# Calculated mean nearest-neighbour distance, energy above the bulk, effective electron mass and effective hole mass for sheets that contain sulfur

Calculated values of mean nearest-neighbour distance, energy above the bulk, effective electron mass and effective hole mass follow for 7 sheets that contain sulfur. Method: r2SCAN+D3(BJ). Program: VASP 6.6.1.

| crystal | form | mean nearest-neighbour distance (Å) | energy above the bulk (J/m²) | electron mass (mₑ) | hole mass (mₑ) |
|---|---|---|---|---|---|
| GaS | 3 layers | 2.326 | 0.28 | 0.49 | 4.92 |
| SiSeS | 2 layers | 2.367 | 0.34 | 0.26 | 0.40 |
| GaInS2 | single layer | 2.429 | 0.26 | 0.23 | 3.50 |
| InS | 2 layers | 2.521 | 0.26 | 0.23 | 4.88 |
| GaIn3Se3S | 2 layers | 2.536 | 0.26 | 0.18 | 2.77 |
| SnS2 | 4 layers | 2.567 | 0.30 | 0.40 | 2.30 |
| SnSeS | 4 layers | 2.627 | 0.31 | 0.33 | 0.42 |

The trend is negative. Crystals whose effective hole mass is larger usually show a lower energy above the bulk. GaS and GaInS2 do not fit. With 4.92 mₑ against 3.50 mₑ, GaS has the larger effective hole mass. Its energy above the bulk, 0.28 J/m², is nonetheless higher than that of GaInS2, 0.26 J/m².

Mean effective hole mass: 1.20 mₑ for the 3 crystals that contain selenium, 3.90 mₑ for the rest. The effective hole mass of GaS is the largest in the set (4.92 mₑ). The effective hole mass of SiSeS is the smallest (0.40 mₑ).